### Density of states near the Fermi level, formation energy and density for crystals of space group C2/m

The table lists 7 crystals of space group C2/m with their density of states near the Fermi level, formation energy and density. All values were calculated with r2SCAN+D3(BJ) in VASP 6.6.1.

```
crystal	DOS within 0.2 eV of the Fermi level (states/eV per atom)	formation energy (eV/atom)	density (g/cm³)
PdBi2	0.346	-0.206	11.59
NbSnSe4	0.408	-0.643	5.90
YCI	0.298	-1.230	5.14
NbSnS4	0.423	-0.842	4.33
NbTe2	0.386	-0.540	7.32
Sb2AsTe2	0.146	-0.050	6.27
NbSnTe4	0.401	-0.303	6.66
```

A higher formation energy tends to go with a higher density. The rule does not hold for every pair. Sb2AsTe2 and NbTe2 form an exception. The formation energy of Sb2AsTe2 is −0.050 eV/atom, against −0.540 eV/atom for NbTe2. The density of Sb2AsTe2 is 6.27 g/cm³, which is lower than the 7.32 g/cm³ of NbTe2. The highest density in the table belongs to PdBi2, at 11.59 g/cm³. The lowest belongs to NbSnS4, at 4.33 g/cm³. In the series NbSnS4 4.33 g/cm³, NbSnSe4 5.90 g/cm³, NbSnTe4 6.66 g/cm³, only one element changes, moving down its group. The density increases every time.